### Results for crystals of space group P6_222: density, lattice parameter a and formation energy

The table lists the density, lattice parameter a and formation energy of 13 crystals of space group P6_222. All values were calculated with SevenNet-0 in SevenNet 0.13.0.

\begin{tabular}{lrrr}
\hline
crystal & density (g/cm³) & a (Å) & formation energy (eV/atom) \\
\hline
SnO2 & 3.57 & 6.11 & -1.280 \\
GeO2 & 3.45 & 5.43 & -1.612 \\
WSn2 & 11.66 & 5.38 & 0.648 \\
WAs2 & 11.51 & 4.76 & 0.308 \\
NbSi2 & 5.58 & 4.82 & -0.563 \\
CrSi2 & 5.04 & 4.41 & -0.410 \\
WGe2 & 11.84 & 4.84 & 0.011 \\
VSi2 & 4.63 & 4.56 & -0.505 \\
TiO2 & 2.20 & 5.75 & -3.045 \\
MoSi2 & 6.21 & 4.65 & -0.527 \\
TaGe2 & 11.00 & 5.00 & -0.256 \\
Al2W & 8.50 & 4.88 & -0.201 \\
SiO2 & 2.37 & 5.11 & -2.834 \\
\hline
\end{tabular}

The density and the formation energy tend to rise together. This holds for most, though not necessarily all, entries. NbSi2 does not fit this pattern when set beside VSi2. Its density is higher, 5.58 g/cm³ against 4.63 g/cm³. Its formation energy is lower, -0.563 eV/atom against -0.505 eV/atom.